### Minimum direct gap and ionisation energy computed for films that contain antimony

10 films that contain antimony were calculated with LDA in VASP 6.6.1. The table gives their minimum direct gap and ionisation energy. Before the calculations, each structure was relaxed using r2SCAN.

| crystal | crystal structure | film | minimum direct gap (eV) | ionisation energy (eV) |
|---|---|---|---|---|
| NaCdSb(010) | Pnma | 11.8 Å | 0.27 | 4.127 |
| Al2Ga3InSb6(010) | Cm | 19.7 Å | 0.39 | 4.770 |
| Al2SbP(11-20) | P3m1 | 18.4 Å | 0.76 | 4.809 |
| Ge2BiSbTe5(010) | Cm | 6.1 Å | 0.89 | 4.845 |
| AlGa2Sb2As(11-20) | P3m1 | 8.5 Å | 0.87 | 4.978 |
| Ga2SbAs(11-20) | P3m1 | 8.3 Å | 1.10 | 5.142 |
| Al4SbAsP2(11-20) | R3m | 10.1 Å | 0.84 | 5.175 |
| InCdSbS(11-20) | R3m | 4.4 Å | 1.80 | 5.551 |
| NaSbO3(11-20) | R-3 | 5.3 Å | 2.26 | 7.014 |
| BSbO4(110) | I4_1/amd | 4.4 Å | 1.51 | 8.313 |

Crystals with a higher ionisation energy mostly have a larger minimum direct gap as well. Al4SbAsP2(11-20) and Ge2BiSbTe5(010) go against this: Al4SbAsP2(11-20) has the higher ionisation energy (5.175 eV against 4.845 eV), yet its minimum direct gap is smaller, 0.84 eV against 0.89 eV. For the remaining entries the mean minimum direct gap is 1.30 eV, against 0.71 eV for the 4 that contain aluminium. Of all entries, NaSbO3(11-20) reaches the largest minimum direct gap (2.26 eV), while NaCdSb(010) has the smallest (0.27 eV).